For 17 crystals of space group R3m, elastic constant C33, volume per atom and elastic constant C11 were computed at the PET-OMat-S level with UPET, as listed below.

| crystal | C33 (GPa) | volume per atom (Å³) | C11 (GPa) |
|---|---|---|---|
| Ga4InN5 | 337.08 | 12.6 | 289.50 |
| Ta2CoNiSi2 | 312.33 | 15.0 | 315.79 |
| ZrHfWMo3 | 300.00 | 18.3 | 279.16 |
| TaWSiC | 292.24 | 13.6 | 271.75 |
| Li3Nb2Ir3B | 267.59 | 13.2 | 299.29 |
| LiFe3Co3Ge4 | 265.95 | 12.6 | 252.28 |
| Ti4NiPt3Ge4 | 254.91 | 17.3 | 236.41 |
| Fe3CoN | 197.63 | 10.9 | 148.41 |
| Be3HgSe2S2 | 169.96 | 18.4 | 104.66 |
| FeRuO3 | 132.70 | 13.0 | 121.04 |
| AlIn4P5 | 125.00 | 25.2 | 112.36 |
| FeSbO3 | 118.47 | 13.8 | 171.94 |
| Al2Ga3BiAs4 | 107.61 | 25.5 | 101.01 |
| CuRuTeSe | 102.67 | 19.0 | 84.45 |
| MgZn4Te2Se3 | 84.74 | 26.7 | 80.40 |
| AlGaIn3Sb5 | 78.40 | 33.9 | 68.03 |
| TiSn3Se4S4 | 72.61 | 25.1 | 69.90 |

As a rule, the entries with higher elastic constants C11 show smaller volumes per atom. Counterexample: Ta2CoNiSi2, elastic constant C11 315.79 GPa, volume per atom 15.0 Å³, against Fe3CoN, elastic constant C11 148.41 GPa, volume per atom 10.9 Å³. The elastic constant C11 is higher for Ta2CoNiSi2, the volume per atom larger. ZrHfWMo3 is another exception. Its elastic constant C11 is higher than that of FeRuO3 (279.16 GPa against 121.04 GPa), yet its volume per atom is larger than that of FeRuO3 (18.3 Å³ against 13.0 Å³). The 3 crystals that contain aluminium have a mean volume per atom of 28.2 Å³, the others one of 16.4 Å³.